Computed minimum direct gap, volume per atom and density of crystals of space group I4/mcm

Here we have 14 crystals of space group I4/mcm, and for each of them the minimum direct gap, volume per atom and density as calculated with PBE. The calculations were run in Quantum ESPRESSO 7.5.

| crystal | minimum direct gap (eV) | volume per atom (Å³) | density (g/cm³) |
|---|---|---|---|
| GaInO3 | 0.5 | 11.3 | 6.850 |
| Ba4NaSb3O | 0.9 | 35.6 | 4.940 |
| RbBa4Sb3O | 1.1 | 38.0 | 4.935 |
| BaPdF4 | 1.3 | 18.1 | 4.888 |
| MgSnO3 | 1.7 | 12.2 | 5.181 |
| CsPbBr3 | 1.9 | 42.1 | 4.577 |
| KGe2Br5 | 2.2 | 32.6 | 3.723 |
| PbZrO3 | 2.3 | 14.4 | 7.975 |
| KSn2Br5 | 2.6 | 33.7 | 4.168 |
| LuYO3 | 2.7 | 13.7 | 7.571 |
| CsPbF3 | 3.1 | 23.1 | 5.697 |
| KPb2Br5 | 3.2 | 33.8 | 5.244 |
| BaZrO3 | 3.2 | 15.1 | 6.063 |
| SrHfO3 | 4.3 | 14.0 | 7.459 |

The volume per atom spans from 11.3 Å³ for GaInO3 up to 42.1 Å³ for CsPbBr3. There is an inverse tendency here: a higher density usually comes with a smaller volume per atom. The tendency does not always hold. For RbBa4Sb3O the density is 4.935 g/cm³, for KGe2Br5 it is 3.723 g/cm³. The volume per atom of RbBa4Sb3O is 38.0 Å³, which is larger than the 32.6 Å³ of KGe2Br5. That RbBa4Sb3O is denser than KGe2Br5 despite its larger volume per atom follows from its heavier atoms. The mean atomic mass is 113 u for RbBa4Sb3O and 73 u for KGe2Br5, and since density is mean atomic mass divided by volume per atom, this accounts for the difference. Compare MgSnO3 with KPb2Br5. The density is almost equal (5.181 g/cm³ against 5.244 g/cm³), while the volume per atom is 12.2 Å³ for the one and 33.8 Å³ for the other. The series KGe2Br5 32.6 Å³, KSn2Br5 33.7 Å³, KPb2Br5 33.8 Å³ replaces one element by the next one down its group, and the volume per atom grows at every step.